## Calculated values of elastic constant C11 and shear modulus for crystals that contain arsenic

The following table reports calculated elastic constant C11 and shear modulus for 10 crystals that contain arsenic, obtained with LDA in GPAW. The mean atomic mass is determined by the composition and is therefore not an outcome of the calculations.

```
crystal           C11 (GPa)  mean atomic mass (u)  shear modulus (GPa)
BAs (P-6m2)          363.99                 42.87                   41
NbAs (I4_1md)        300.59                 83.91                   98
AlGa2As3 (P3m1)      142.20                 65.20                   43
Be2AsI (P3m1)        134.31                 54.96                   24
BaPdAs (P-6m2)       130.39                106.22                   28
AlInAs2 (R3m)        119.46                 72.91                   34
Al2SbAs (R3m)        115.88                 62.66                   35
Cu3AsSe4 (P-43m)      98.90                 72.68                   21
In4AsP3 (I-42m)       97.47                 78.39                   33
NaSnAs (P6_3mc)       75.59                 72.21                   19
```

Of all entries, the shear modulus is highest for NbAs, at 98 GPa, and lowest for NaSnAs, at 19 GPa. A higher elastic constant C11 is, for most of the crystals, accompanied by a higher shear modulus. This trend is not without exceptions. Be2AsI has a higher elastic constant C11 than Al2SbAs (134.31 GPa against 115.88 GPa), yet its shear modulus is lower (24 GPa against 35 GPa).